# Maximum atomic spin moments of crystals that contain cobalt

Here we look at 10 crystals that contain cobalt. Their maximum atomic spin moments were calculated with AM05 in VASP and are given in the table. The geometries were not relaxed in this step, but earlier with PBE. The mean atomic mass in the table is not a result of the calculations. It follows directly from the formula.

```
crystal,max. spin moment of an atom (μB),mean atomic mass (u)
CoAgSnSb (Pmn2_1),0.3,101.82
MgCoO3 (R-3),0.7,26.25
Co5Ni3Si2Ge2 (Pmm2),0.2,56.01
Cs3CoF6 (Fm-3m),3.1,57.17
GaInCo2Cu2 (P-6m2),1.1,71.58
VCo2MoSi2 (P-4m2),0.0,53.49
TiCo6Si3Sn3 (P3m1),0.2,64.76
V4Co3Ni5Sn4 (P-43m),0.0,71.80
Co2NiCu3Ir2 (P1),1.8,93.95
Ti2FeCo (P4/mmm),0.7,52.63
```

Taking only the 3 crystals that contain silicon, we get a mean maximum atomic spin moment of 0.1 μB. The other crystals give 1.1 μB. Sorting by mean atomic mass leaves the maximum atomic spin moment without a clear pattern.